## Films that contain tin and their calculated mean nearest-neighbour distance, minimum direct gap, surface energy and ionisation energy

Calculated values of the mean nearest-neighbour distance, minimum direct gap, surface energy and ionisation energy are reported for 10 films that contain tin. Quantum ESPRESSO 7.5 was used throughout, with PBE as the method.

| crystal | crystal structure | film | mean nearest-neighbour distance (Å) | minimum direct gap (eV) | surface energy (J/m²) | ionisation energy (eV) |
|---|---|---|---|---|---|---|
| Ba2Sn(010) | Pnma | 11.4 Å | 3.48 | 0.21 | 0.437 | 2.441 |
| SnTe(001) | rock salt | 12.8 Å | 2.99 | 0.48 | 0.127 | 4.094 |
| SnSiO4(100) | Pmn2_1 | 6.0 Å | 1.78 | 1.30 | 0.524 | 7.497 |
| SnPb2S3(010) | P2_1/m | 8.4 Å | 2.70 | 1.49 | 0.186 | 4.623 |
| CaSnO3(001) | Pnma | 5.6 Å | 2.08 | 1.89 | 1.014 | 5.329 |
| BaAg2SnS4(001) | I222 | 4.2 Å | 2.52 | 1.92 | 0.246 | 5.717 |
| BaSn2PbO6(100) | I-42m | 5.8 Å | 2.12 | 2.07 | 0.664 | 4.916 |
| HfSnO4(001) | P2_1/c | 10.8 Å | 2.02 | 2.22 | 1.292 | 6.677 |
| MgSnO3(0001) | R-3 | 19.0 Å | 2.04 | 2.82 | 0.835 | 6.119 |
| TiSnO4(100) | I-4m2 | 3.9 Å | 1.91 | 3.20 | 0.541 | 7.702 |

In most cases, the minimum direct gap is larger where the ionisation energy is higher. This tendency does not hold for SnSiO4(100) and BaSn2PbO6(100). Although SnSiO4(100) has the higher ionisation energy of the two (7.497 eV against 4.916 eV), its minimum direct gap, 1.30 eV, is smaller than that of BaSn2PbO6(100), 2.07 eV.